Crystals that contain silicon: elastic constant C13, bulk modulus and Fermi velocity

Listed below are the elastic constant C13, bulk modulus and Fermi velocity of 8 crystals that contain silicon, as calculated in VASP with PBE.

```
crystal  structure  C13 (GPa)  bulk modulus (GPa)  mean Fermi velocity (×10⁵ m/s)
WSiC2          R3m      115.5              220.55                             3.4
Pd2Si       I4/mmm      139.2              159.33                             7.1
WSiGe         I4mm       92.9              194.57                             4.8
CdCo2Si     P4/mmm      104.6              157.38                             3.2
TiNiSi2     P4/mmm      107.5              155.49                             4.2
Hf2Si         R-3m       92.2              106.98                             3.1
ZrTaSi2       R-3m      117.0              135.10                             4.3
TiSiC2         R3m       93.6              179.24                             1.7
```

Of the crystals in the table, WSiC2 has the highest bulk modulus (220.55 GPa) and Hf2Si the lowest (106.98 GPa). There is no evident relation in this table between the Fermi velocity of a crystal and its bulk modulus.